Crystals that contain zinc: formation energy, minimum direct gap and mean nearest-neighbour distance

Below are the formation energy, minimum direct gap and mean nearest-neighbour distance for 12 crystals that contain zinc. All values were calculated with N12 using VASP.

```
crystal     structure  formation energy (eV/atom)  minimum direct gap (eV)  mean nearest-neighbour distance (Å)
MgZn5Te6         Pmm2                      -0.437                    1.414                                 2.65
TiZn2GeO6          R3                      -1.961                    2.949                                 1.89
TiZn2PbO6          R3                      -1.675                    1.928                                 1.96
BaZn3O4          Cmmm                      -1.507                    0.724                                 2.09
TiZn2SnO6          R3                      -1.949                    2.922                                 1.95
ZnWO4            P2/c                      -1.913                    3.060                                 1.86
ZnGeAs2         I-42d                      -0.138                    0.215                                 2.44
MgZnS2           R-3m                      -0.736                    2.429                                 2.23
HfTiZn2O6          R3                      -2.484                    3.228                                 1.95
Zn2Si2As3P         C2                      -0.197                    1.256                                 2.31
ZrTiZn2O6          R3                      -2.442                    3.280                                 1.95
Zn2Sn2As3P         C2                      -0.164                    0.234                                 2.44
```

A larger mean nearest-neighbour distance mostly goes with a higher formation energy in this table. The tendency does not hold for HfTiZn2O6 and ZnWO4: HfTiZn2O6 has the larger mean nearest-neighbour distance, 1.95 Å against 1.86 Å, but a lower formation energy, -2.484 eV/atom against -1.913 eV/atom. For the mean nearest-neighbour distance, the extremes are MgZn5Te6 at 2.65 Å and ZnWO4 at 1.86 Å. For TiZn2GeO6 1.89 Å, TiZn2SnO6 1.95 Å, TiZn2PbO6 1.96 Å, where a single element moves down its group, the mean nearest-neighbour distance rises every time.

Some of the crystals here exist only on paper, and calculations such as these do not reveal which of them can be made.